### Computed values of net spin moment per atom and degree of spin polarisation near the Fermi level, crystals of three elements

For 7 crystals of three elements, we calculated the net spin moment per atom and degree of spin polarisation near the Fermi level with LDA, using GPAW. The results are collected in the following table. The crystal structures had been relaxed with PBEsol before these calculations. The column with the mean atomic mass needs no calculation, since the formula alone determines it.

```json
[
  {"crystal": "FeCoB2 (Pmc2_1)", "mean atomic mass (u)": 34.10, "net moment per atom (μB)": 0.223, "degree of spin polarisation (%)": 55.9},
  {"crystal": "VNiSi (half-Heusler)", "mean atomic mass (u)": 45.91, "net moment per atom (μB)": 0.272, "degree of spin polarisation (%)": 71.2},
  {"crystal": "Co3Ni3Ru2 (P-4m2)", "mean atomic mass (u)": 69.38, "net moment per atom (μB)": 0.487, "degree of spin polarisation (%)": 6.9},
  {"crystal": "CaMnSi (P4/nmm)", "mean atomic mass (u)": 41.03, "net moment per atom (μB)": 0.551, "degree of spin polarisation (%)": 6.6},
  {"crystal": "CrSiPb (C2)", "mean atomic mass (u)": 95.76, "net moment per atom (μB)": 0.602, "degree of spin polarisation (%)": 19.9},
  {"crystal": "MnNi6Pt (P4/mmm)", "mean atomic mass (u)": 75.27, "net moment per atom (μB)": 0.644, "degree of spin polarisation (%)": 14.0},
  {"crystal": "Co4PdPt5 (P4/m)", "mean atomic mass (u)": 131.76, "net moment per atom (μB)": 0.903, "degree of spin polarisation (%)": 49.7}
]
```

Of all crystals here, FeCoB2 comes out with the smallest net spin moment per atom, 0.223 μB. At the other end is Co4PdPt5, with 0.903 μB. On the whole, a larger net spin moment per atom tends to come with a higher mean atomic mass. This does not hold for CaMnSi and VNiSi. The net spin moment per atom of CaMnSi is larger (0.551 μB against 0.272 μB), but its mean atomic mass of 41.03 u is lower than the 45.91 u of VNiSi.